### Table of volume per atom and band gap for crystals that contain selenium

For 6 crystals that contain selenium we give the volume per atom and band gap. All values were computed with r2SCAN using VASP.

```
crystal    structure  volume per atom (Å³)  band gap (eV)
CuSe            Cmcm                 19.67            0.0
BaZrSe3     P6_3/mmc                 28.98            0.0
HfSnSe4       P4/mmm                 24.69            0.0
Cd2Hg5Se7        R3m                 29.46            0.0
Cd2TeSe        I-42d                 31.94            1.0
Pb2TeSe         P3m1                 40.26            1.3
```

On the whole, the volume per atom is larger where the band gap is larger. Of all the entries, Pb2TeSe has the largest volume per atom, at 40.26 Å³. The smallest is that of CuSe, at 19.67 Å³.